We calculated the effective electron mass and minimum direct gap of 18 crystals that contain cadmium with PBE, using CP2K. The results are listed below. Structure relaxation was done separately, with PBEsol, before these runs. The mean atomic mass is not a calculated result. It follows directly from the formula.

```
crystal      structure  mean atomic mass (u)  electron mass (mₑ)  minimum direct gap (eV)
Mg3CdO4             Cm                  31.2                0.29                      2.0
CdCO3             R-3c                  34.5                0.59                      3.8
Cd3S3O10          P2_1                  37.1                0.88                      3.6
MgCdSn2O6       Pmn2_1                  47.0                0.20                      1.5
La2TiCdO6        Fm-3m                  53.4                0.49                      2.6
ZnCd3Sn2O8          Pm                  54.9                0.14                      0.6
Cd3Te3O10         P2_1                  55.0                1.34                      2.3
CdSnO3             R3c                  55.8                0.15                      0.8
Mg4Cd4Se3S5        R3m                  59.0                0.17                      1.1
Cd4SiS6             Cc                  60.9                0.19                      1.5
ZnCd2S3             C2                  64.4                0.14                      1.4
Zn4Cd3Se3S4        R3m                  68.9                0.11                      0.8
Cd5SeS4            R3m                  76.9                0.11                      0.8
ZnGa4CdSe8          C2                  77.7                0.14                      1.1
CdSe            P6_3mc                  95.7                0.06                      0.6
CdPbSeS           Pmm2                 107.7                0.44                      1.3
Cd6Te5Se          P3m1                 116.0                0.06                      0.5
CdPb3Se4          R-3m                 131.2                0.11                      0.3
```

Of all entries, CdCO3 has the largest minimum direct gap (3.8 eV) and CdPb3Se4 the smallest minimum direct gap (0.3 eV). There is a tendency for the effective electron mass to be larger when the minimum direct gap is larger.

Cd4SiS6 and CdPbSeS go against this tendency. Cd4SiS6 has the larger minimum direct gap (1.5 eV against 1.3 eV), yet its effective electron mass is smaller: 0.19 mₑ against 0.44 mₑ. Likewise, the effective electron mass of ZnCd2S3 is smaller than that of Mg4Cd4Se3S5 (0.14 mₑ against 0.17 mₑ), even though ZnCd2S3 has the larger minimum direct gap, 1.4 eV against 1.1 eV. The 8 crystals that contain oxygen have a mean minimum direct gap of 2.1 eV, the others a mean of 0.9 eV.